**Table of maximum gap near the Fermi level and substitution energy for sulfur-doped crystals**

The following table collects the calculated maximum gap near the Fermi level and substitution energy of 8 sulfur-doped crystals. The calculations were carried out in ABINIT 10.8.3 at the PBEsol level.

| crystal | crystal structure | defect | max. gap near the Fermi level (eV) | substitution energy (eV) |
|---|---|---|---|---|
| GaInN2 | P3m1 | S-doped, +1% biaxial strain in the (0001) plane, cell of 36 atoms | 0.25 | 1.0 |
| Ga5BP6 | P3m1 | S-doped, cell of 36 atoms | 0.52 | 0.4 |
| Sc2GaN3 | Immm | S-doped, cell of 30 atoms | 0.90 | 1.3 |
| Sc2InN3 | Immm | S-doped, cell of 30 atoms | 1.14 | 1.4 |
| GaN | wurtzite | S-doped, −0.75% biaxial strain in the (0001) plane, cell of 36 atoms | 1.72 | 2.8 |
| ZrCdN2 | R-3m | S-doped, cell of 28 atoms | 1.76 | 0.7 |
| Ge2SiN4 | Pm | S-doped, cell of 28 atoms | 2.23 | 3.7 |
| Si5GeN8 | Pm | S-doped, cell of 28 atoms | 2.41 | 4.8 |

The largest maximum gap near the Fermi level in the table belongs to S-doped Si5GeN8, with 2.41 eV, and the smallest to S-doped GaInN2, with 0.25 eV. The substitution energy and the maximum gap near the Fermi level tend to rise together across the table. Of S-doped Sc2GaN3 and S-doped ZrCdN2, it is S-doped Sc2GaN3 that has the higher substitution energy (1.3 eV, against 0.7 eV for S-doped ZrCdN2). Its maximum gap near the Fermi level, however, is smaller: 0.90 eV against 1.76 eV. The energies listed are those of neutral defects, referred to the pure elements for the atoms added or removed.